**Table: mean nearest-neighbour distance and density for crystals that contain rhodium**

The table below lists the mean nearest-neighbour distance and density of 10 crystals that contain rhodium, which I calculated with PET-OMat-S in UPET. The column with the mean atomic mass needs no calculation, since the formula already fixes it.

| crystal | structure | mean nearest-neighbour distance (Å) | mean atomic mass (u) | density (g/cm³) |
|---|---|---|---|---|
| RhIr | Pmmn | 2.707 | 147.6 | 17.192 |
| RhW | CsCl type | 2.713 | 143.4 | 15.493 |
| RhSn | P2_13 | 2.721 | 110.8 | 10.450 |
| Ag3Rh | Cu3Au type | 2.875 | 106.6 | 10.540 |
| LaRh2As2 | P4/nmm | 2.648 | 98.9 | 8.706 |
| LuRh3B | Pm-3m | 2.254 | 98.9 | 11.386 |
| Co10NiRh5 | Pm | 2.500 | 72.7 | 10.059 |
| MnCrCoRh | P4/nmm | 2.545 | 67.2 | 8.672 |
| Al6CoRhRu4 | P4mm | 2.573 | 60.7 | 7.604 |
| Al5Cu4Rh3 | Cmm2 | 2.442 | 58.2 | 6.917 |

On the whole, crystals with a larger mean nearest-neighbour distance also have a higher mean atomic mass, though the rule is not strict. Not every pair fits. For Al6CoRhRu4 and LuRh3B the mean nearest-neighbour distance is 2.573 Å and 2.254 Å, the mean atomic mass 60.7 u and 98.9 u, so Al6CoRhRu4 has the lower mean atomic mass in spite of its larger mean nearest-neighbour distance. I find the largest mean nearest-neighbour distance for Ag3Rh, at 2.875 Å, and the smallest for LuRh3B, at 2.254 Å. For RhIr and RhSn the mean nearest-neighbour distance is nearly the same, 2.707 Å and 2.721 Å, whereas the mean atomic mass is clearly different, 147.6 u and 110.8 u.